### Computed density, band gap and effective hole mass of crystals of space group P3m1

Below are 8 crystals of space group P3m1. Their density, band gap and effective hole mass come from PBEsol calculations carried out in VASP 6.6.1.

```
crystal,density (g/cm³),band gap (eV),hole mass (mₑ)
LaGdO3,7.7,3.3,1.259
La5AlO9,6.4,2.4,4.133
ScAl4InN6,4.1,1.6,0.800
Mg2CdTe2Se,4.4,1.1,0.288
Mg2Zn3PbTe6,5.2,1.0,0.498
MgZnPI,3.7,0.8,0.506
Al3In5N8,5.9,0.5,0.314
Zn6Te2SeS3,5.0,0.3,0.283
```

Of all entries, La5AlO9 has the largest effective hole mass (4.133 mₑ) and Zn6Te2SeS3 has the smallest (0.283 mₑ). A larger effective hole mass tends to go with a larger band gap in this table. The tendency does not hold for MgZnPI and Mg2CdTe2Se. Although MgZnPI has the larger effective hole mass, 0.506 mₑ compared with 0.288 mₑ, its band gap of 0.8 eV is smaller than the 1.1 eV of Mg2CdTe2Se. Averaged over the 3 crystals that contain aluminium, the effective hole mass is 1.749 mₑ. For the remaining crystals the mean is 0.567 mₑ.